### Calculated substitution energy, distance to the site's neighbours and change in volume per atom for molybdenum-doped crystals

Here are calculated substitution energy, distance to the site's neighbours and change in volume per atom for 6 molybdenum-doped crystals. The calculations were done with rVV10 in the unnamed plane-wave code.

| crystal | crystal structure | defect | substitution energy (eV) | mean distance to neighbours (Å) | change in volume (%) |
|---|---|---|---|---|---|
| NiSi2 | fluorite | Mo-doped, cell of 48 atoms | 1.2 | 2.4812 | 1.487 |
| InSe | P-6m2 | Mo-doped, cell of 32 atoms | 2.6 | 2.5606 | -0.279 |
| TiSe2 | CdI2 type | Mo-doped, cell of 27 atoms | 2.4 | 2.6025 | -0.602 |
| NbS3 | P-1 | Mo-doped, cell of 32 atoms | 1.8 | 2.5455 | -1.299 |
| ZrS2 | CdI2 type | Mo-doped, cell of 27 atoms | 3.7 | 2.5063 | -2.129 |
| NbWSe4 | P-6m2 | Mo-doped, cell of 24 atoms | -0.4 | 2.5894 | 0.021 |

Crystals with a larger change in volume per atom mostly have a lower substitution energy, though not in every case. One exception is Mo-doped InSe: its change in volume per atom is larger than that of Mo-doped NbS3 (-0.279 % against -1.299 %), yet its substitution energy is higher (2.6 eV against 1.8 eV).